The following table gathers 10 crystals of three elements, together with their density and bulk modulus as calculated at the PET-OMAD-S level in UPET 0.3.1.

| crystal | structure | density (g/cm³) | bulk modulus (GPa) |
|---|---|---|---|
| LiZnP | half-Heusler | 3.762 | 68.17 |
| TiNbAl4 | Amm2 | 4.313 | 109.28 |
| LiNiH2 | P4/mmm | 4.569 | 131.12 |
| GaAlN2 | Cm | 4.739 | 189.33 |
| Cu2NCl | C2 | 5.208 | 90.44 |
| In7BAs8 | Pmm2 | 5.616 | 57.48 |
| ZrNbN2 | C2/m | 7.972 | 262.40 |
| Y2CdHg | P4/mmm | 8.212 | 63.06 |
| TaNb4C5 | P-6m2 | 8.982 | 262.58 |
| CaHfPt2 | Amm2 | 12.954 | 110.19 |

Of all the crystals here, CaHfPt2 has the highest density (12.954 g/cm³), while LiZnP has the lowest (3.762 g/cm³). Knowing the bulk modulus of a crystal here tells you little about its density, since the two show no clear connection. Although the bulk modulus of TiNbAl4 (109.28 GPa) is close to that of CaHfPt2 (110.19 GPa), the density is 4.313 g/cm³ for TiNbAl4 and 12.954 g/cm³ for CaHfPt2.